Here you'll find 13 crystals of space group P4/mmm. For each, the maximum atomic spin moment and density were calculated with PBE in VASP.

```
crystal,max. spin moment of an atom (μB),density (g/cm³)
DyY2ClO4,4.8,5.28
Mn2FePt9,3.8,17.65
MnNi6Pd,3.3,9.06
FeAuPd6,3.3,12.10
Sr2MnCoO5,3.0,5.43
Sr2VMnO6,2.9,5.45
GaFe2Co3,2.8,8.48
MnFe2Co3,2.4,8.70
Ba2TaCoO6,2.4,7.45
CoMo,1.8,9.63
Y2NiSiO6,0.5,5.78
Al4Co2NiRh,0.5,6.56
TiTaPb2O6,0.4,9.33
```

Knowing the density of a crystal here doesn't tell you much about its maximum atomic spin moment.